All lattice parameter b, lattice parameter a, effective hole mass and minimum direct gap values in the following table come from PBE+D3(BJ) calculations in GPAW. The table covers 6 crystals of space group P-1 that contain sulfur.

| crystal | b (Å) | a (Å) | hole mass (mₑ) | minimum direct gap (eV) |
|---|---|---|---|---|
| MnReS4 | 6.22 | 6.174 | 1.33 | 0.7 |
| Sn3Se4S2 | 6.54 | 6.540 | 0.60 | 0.9 |
| Zr3Se2S4 | 6.34 | 6.341 | 0.50 | 1.0 |
| Sn3Se2S4 | 6.44 | 6.440 | 0.66 | 1.1 |
| NbSeSBr2 | 6.61 | 6.566 | 2.11 | 1.3 |
| As2S3 | 8.49 | 5.803 | 1.18 | 1.8 |

Sorting the table by lattice parameter a does not bring the lattice parameter b values into any recognizable order. No crystal in the table has a lattice parameter a above that of NbSeSBr2 (6.566 Å) or below that of As2S3 (5.803 Å).